Crystals of four elements: mean nearest-neighbour distance and formation energy

For 10 crystals of four elements we calculated the mean nearest-neighbour distance and formation energy with PBEsol in SIESTA 5.4.2, and the table collects those values. The mean atomic mass column is just worked out from the formula of each crystal.

<table>
<tr><th>crystal</th><th>mean atomic mass (u)</th><th>mean nearest-neighbour distance (Å)</th><th>formation energy (eV/atom)</th></tr>
<tr><td>AlSb2AsP2 (P3m1)</td><td>67.90</td><td>2.54</td><td>0.08</td></tr>
<tr><td>Ga2In6As7N (Pm)</td><td>85.43</td><td>2.46</td><td>−0.14</td></tr>
<tr><td>CaZn2SbP (Pmmm)</td><td>64.71</td><td>2.58</td><td>−0.33</td></tr>
<tr><td>MgHg3Te3Se (P4/mmm)</td><td>135.98</td><td>2.95</td><td>−0.34</td></tr>
<tr><td>Sn2PbTe2Se (P3m1)</td><td>129.80</td><td>3.10</td><td>−0.40</td></tr>
<tr><td>W3MoSi7Ge (I4mm)</td><td>76.39</td><td>2.60</td><td>−0.44</td></tr>
<tr><td>SrTiCu2Se4 (Ama2)</td><td>72.31</td><td>2.51</td><td>−0.92</td></tr>
<tr><td>Hf3Ti2NbN6 (Amm2)</td><td>67.35</td><td>2.15</td><td>−2.02</td></tr>
<tr><td>ScAlIn2O6 (R3)</td><td>39.76</td><td>2.00</td><td>−2.48</td></tr>
<tr><td>LuScAl2O6 (Imm2)</td><td>36.99</td><td>1.93</td><td>−3.40</td></tr>
</table>

A crystal with a higher mean atomic mass here usually also has a larger mean nearest-neighbour distance, though it isn't a strict rule. Against the trend, Ga2In6As7N has a higher mean atomic mass than CaZn2SbP, 85.43 u against 64.71 u, and a mean nearest-neighbour distance that is smaller, 2.46 Å against 2.58 Å. These calculations do not settle whether the crystals can be made. Some of them have only ever existed on paper.